**Computed values for point defects in crystals that contain lead: maximum gap near the Fermi level, distance to the site's neighbours and change in volume per atom**

The table below lists the calculated maximum gap near the Fermi level, distance to the site's neighbours and change in volume per atom of 12 point defects in crystals that contain lead, obtained with r2SCAN in VASP 6.6.1.

| crystal | crystal structure | defect | max. gap near the Fermi level (eV) | mean distance to neighbours (Å) | change in volume (%) |
|---|---|---|---|---|---|
| Ba2TiPbO6 | Fm-3m | N-doped, cell of 30 atoms | 0.66 | 2.11 | 0.73 |
| Pb5Se4S | R-3m | Al-doped, cell of 30 atoms | 0.89 | 2.66 | -2.28 |
| TlPbI3 | Cmcm | Ga-doped, cell of 30 atoms | 1.55 | 3.03 | -2.27 |
| PbSe | rock salt | Ge-doped, cell of 32 atoms | 0.63 | 3.02 | -0.45 |
| CdPbSe2 | P6_3mc | Sn-doped, cell of 32 atoms | 1.28 | 2.77 | -0.25 |
| Pb4Te3Se | P4/mmm | 16.7% Sb | 0.30 | 3.23 | -1.04 |
| SrTi2PbO6 | Pmm2 | 8.33% N | 0.83 | 2.03 | 0.46 |
| Pb2TeSe | Pm | Sb-doped, cell of 24 atoms | 0.74 | 3.05 | -0.34 |
| Pb4Se3S | P4/mmm | 12.5% Au | 0.65 | 3.04 | -0.65 |
| Pb4TeSe2S | Pmmm | Br-doped, cell of 32 atoms | 0.43 | 3.23 | 1.51 |
| Pb5SeS4 | Immm | 12.5% P | 0.51 | 2.91 | -1.21 |
| SnPb4S5 | Immm | 12.5% Li | 0.36 | 2.86 | -4.23 |

The largest change in volume per atom in the table belongs to Br-doped Pb4TeSe2S (1.51 %), and the smallest to SnPb4S5 with 12.5% Li (-4.23 %). The maximum gap near the Fermi level does not follow the change in volume per atom in any clear way across this set. Although Al-doped Pb5Se4S and Ga-doped TlPbI3 are almost identical in change in volume per atom (-2.28 % versus -2.27 %), they differ noticeably in maximum gap near the Fermi level (0.89 eV versus 1.55 eV).